**Computed band gap on the k-point mesh, maximum atomic spin moment and formation energy of crystals that contain phosphorus**

For 10 crystals that contain phosphorus, band gap on the k-point mesh, maximum atomic spin moment and formation energy were calculated with PBE+U in VASP. The table sums up what came out. A gap below 0.1 eV counts as zero.

\begin{tabular}{lrrr}
\hline
crystal & gap on the k-point mesh (eV) & max. spin moment of an atom (μB) & formation energy (eV/atom) \\
\hline
GdFe8AsP4 (Pmmn) & 0.00 & 6.9 & -0.553 \\
Gd2Ni8P (Amm2) & 0.00 & 6.9 & -0.497 \\
Eu2SnP2 (Ibam) & 0.00 & 6.7 & -0.643 \\
EuRu4P12 (Im-3) & 0.00 & 6.6 & -0.631 \\
BaMnP2O7 (P-1) & 4.08 & 4.6 & -2.928 \\
Ca2FePO6 (Cmc2\_1) & 1.99 & 4.2 & -2.849 \\
BaMnP2O8 (P-3m1) & 0.99 & 3.1 & -2.700 \\
Cs2Cr2P2O7 (Imm2) & 1.07 & 3.0 & -2.106 \\
Co3PO4F3 (R3) & 3.15 & 2.7 & -2.077 \\
RbNiPO4 (Pna2\_1) & 3.73 & 1.8 & -2.304 \\
\hline
\end{tabular}

Sorting by band gap on the k-point mesh mostly sorts by formation energy in reverse: crystals with a larger band gap on the k-point mesh generally show a lower formation energy. Co3PO4F3 goes against this: its band gap on the k-point mesh is larger than that of BaMnP2O8 (3.15 eV against 0.99 eV), yet its formation energy is higher (-2.077 eV/atom against -2.700 eV/atom). A further case is RbNiPO4. With 3.73 eV, it has the larger band gap on the k-point mesh compared with 1.99 eV for Ca2FePO6, yet its formation energy of -2.304 eV/atom is higher than the -2.849 eV/atom found for Ca2FePO6. The 6 crystals that contain oxygen have a mean formation energy of -2.494 eV/atom, against -0.581 eV/atom for the rest. Of all the crystals listed, Gd2Ni8P has the highest formation energy (-0.497 eV/atom) and BaMnP2O7 the lowest (-2.928 eV/atom).